For 11 crystals that contain gallium, the table gives the shear modulus, elastic constant C44 and bulk modulus as calculated with PBEsol+D3. The calculations were run in SIESTA.

| crystal | shear modulus (GPa) | C44 (GPa) | bulk modulus (GPa) |
|---|---|---|---|
| GaN (zinc blende) | 100 | 142.26 | 180 |
| ZnGa2O4 (spinel) | 81 | 108.23 | 195 |
| AlGaIn2O6 (P-6m2) | 79 | 99.51 | 186 |
| MgGaInO4 (R3m) | 57 | 63.50 | 154 |
| GaP (zinc blende) | 50 | 63.49 | 82 |
| GaAs (zinc blende) | 43 | 54.79 | 71 |
| GaAlSb2 (P3m1) | 30 | 23.64 | 55 |
| GaTlSe2 (I4/mcm) | 20 | 19.50 | 38 |
| Ga2TeSe (P-6m2) | 19 | 13.16 | 34 |
| Ga2TeSe (R3m) | 19 | 11.93 | 34 |
| Ga2TeSe (P3m1) | 19 | 11.83 | 30 |

The elastic constant C44 ranges from 11.83 GPa for Ga2TeSe (P3m1) to 142.26 GPa for GaN. Looking down the columns, the crystals with the higher elastic constant C44 usually also have the higher shear modulus. In the series GaN 142.26 GPa, GaP 63.49 GPa, GaAs 54.79 GPa, only one element changes, moving down a group of the periodic table, and the elastic constant C44 falls at every step. If you separate the 4 crystals that contain selenium from the others, the mean elastic constant C44 comes to 14.11 GPa for them and 79.35 GPa for the rest.